## Calculated lattice parameter c, minimum optical phonon frequency and maximum zone-centre phonon frequency without LO shift for crystals of the NiAs type

Calculated values of lattice parameter c, minimum optical phonon frequency and maximum zone-centre phonon frequency without LO shift are given for 16 crystals of the NiAs type. The calculations used PBE in SIESTA.

| crystal | c (Å) | min. optical phonon at Γ (cm⁻¹) | max. phonon at Γ, no LO shift (cm⁻¹) |
|---|---|---|---|
| BaS | 7.8337 | 46.5 | 235.7 |
| ZnS | 5.8542 | 57.6 | 288.3 |
| CdSe | 6.6167 | 62.1 | 163.0 |
| GeSn | 6.8889 | 66.0 | 132.3 |
| AuHg | 5.5290 | 69.1 | 170.8 |
| NiS | 5.2376 | 88.4 | 291.0 |
| TaGe | 8.3167 | 94.9 | 282.0 |
| NiAs | 5.0694 | 109.2 | 289.3 |
| SiGe | 5.9433 | 119.9 | 261.1 |
| HfN | 5.4662 | 121.3 | 631.2 |
| NbCu | 4.6989 | 135.0 | 350.3 |
| TiGe | 6.4985 | 146.6 | 292.2 |
| ZrN | 5.5147 | 172.8 | 623.8 |
| TiAs | 6.1373 | 183.5 | 270.7 |
| AlP | 5.8000 | 183.6 | 430.7 |
| NiB | 3.4708 | 242.2 | 1013.0 |

The lattice parameter c of TaGe is the largest in the table, at 8.3167 Å, and that of NiB the smallest, at 3.4708 Å. The lattice parameter c and the maximum zone-centre phonon frequency without LO shift broadly run in opposite directions: crystals with a larger lattice parameter c generally have a lower maximum zone-centre phonon frequency without LO shift. For TiGe and AuHg the order is different: TiGe has the larger lattice parameter c (6.4985 Å versus 5.5290 Å), while its maximum zone-centre phonon frequency without LO shift (292.2 cm⁻¹) is higher than that of AuHg (170.8 cm⁻¹).